## A comparison of maximum zone-centre phonon frequency without LO shift and minimum optical phonon frequency across crystals of space group I4mm

This table collects calculated maximum zone-centre phonon frequency without LO shift and minimum optical phonon frequency for 6 crystals of space group I4mm. The calculations were carried out in MACE 0.3.16 with MACE-MPA-0. The mean atomic mass is fixed by the formula, so it is not one of the calculated results.

```
crystal    mean atomic mass (u)  max. phonon at Γ, no LO shift (cm⁻¹)  min. optical phonon at Γ (cm⁻¹)
Al2CoNiRu                  54.5                                 343.4                              141
Ag6PbO5                    77.9                                 401.1                              -44
BaCaIrO4                   61.9                                 610.4                              -36
HfSnPb2O6                  80.8                                 738.2                              -78
NbWO5                      51.0                                 848.0                             -302
WSnO5                      54.6                                 929.4                             -154
```

There is a general tendency for the maximum zone-centre phonon frequency without LO shift to be lower where the minimum optical phonon frequency is higher. One exception concerns BaCaIrO4 and Ag6PbO5. The minimum optical phonon frequency is higher for BaCaIrO4 (-36 cm⁻¹) than for Ag6PbO5 (-44 cm⁻¹), while the maximum zone-centre phonon frequency without LO shift of BaCaIrO4, at 610.4 cm⁻¹, is higher than that of Ag6PbO5, at 401.1 cm⁻¹. Looking at the maximum zone-centre phonon frequency without LO shift, the two ends of the range are WSnO5 at 929.4 cm⁻¹ and Al2CoNiRu at 343.4 cm⁻¹.

It should be pointed out that the negative frequencies in the table are imaginary frequencies written with a minus sign. Their presence means the structure is not stable as it stands.